## Calculated density, lattice parameter a and band gap of crystals of space group P3m1 that contain selenium

Listed below are 9 crystals of space group P3m1 that contain selenium with their density, lattice parameter a and band gap. The values were calculated in SIESTA at the WC level.

```
crystal      density (g/cm³)  a (Å)  band gap (eV)
MgHgSe2                5.614   4.34           0.42
Mn2Zn2Te3Se            6.555   3.98           0.00
MgCdSe2                4.434   4.29           1.28
CdHg2Se3               7.049   4.37           0.00
MgZnCdSe3              4.679   4.18           1.14
ZnPbSeS                5.664   4.09           0.72
Mg8Se3S5               2.515   4.11           2.62
MgCd2Se2S              5.836   3.90           0.27
ZnHgSeS                6.378   4.11           0.36
```

The calculated lattice parameter a was largest for CdHg2Se3 (4.37 Å) and smallest for MgCd2Se2S (3.90 Å). Within this table, no clear connection was found between the lattice parameter a of a crystal and its band gap. The 3 crystals that contain mercury had a mean lattice parameter a of 4.27 Å, the others one of 4.09 Å.